Computed maximum atomic spin moment and density of states near the Fermi level for crystals that contain silicon

We calculated the maximum atomic spin moment and density of states near the Fermi level of 9 crystals that contain silicon with r2SCAN, using VASP, and collected the results in this table. The crystal structures were relaxed with PBE before these calculations.

| crystal | structure | max. spin moment of an atom (μB) | DOS within 0.2 eV of the Fermi level (states/eV per atom) |
|---|---|---|---|
| SrTi2Si2 | P-3m1 | 0.85 | 0.3 |
| Hf3MoSi4 | Pm | 0.64 | 0.4 |
| Hf2CoPt3Si4 | P-4m2 | 1.13 | 0.5 |
| FeRu2Si | Heusler | 3.21 | 0.5 |
| LaMnSi2 | Cmcm | 3.22 | 0.5 |
| VPtSi | half-Heusler | 1.13 | 0.6 |
| Al3Co4Si | R3 | 0.78 | 0.7 |
| VFe2Si | Heusler | 0.74 | 0.7 |
| PdRu4Si | P-6m2 | 1.08 | 0.9 |

Among these, PdRu4Si has the highest density of states near the Fermi level (0.9 states/eV per atom) and SrTi2Si2 has the lowest density of states near the Fermi level (0.3 states/eV per atom). For this set, the maximum atomic spin moment and the density of states near the Fermi level look largely unrelated.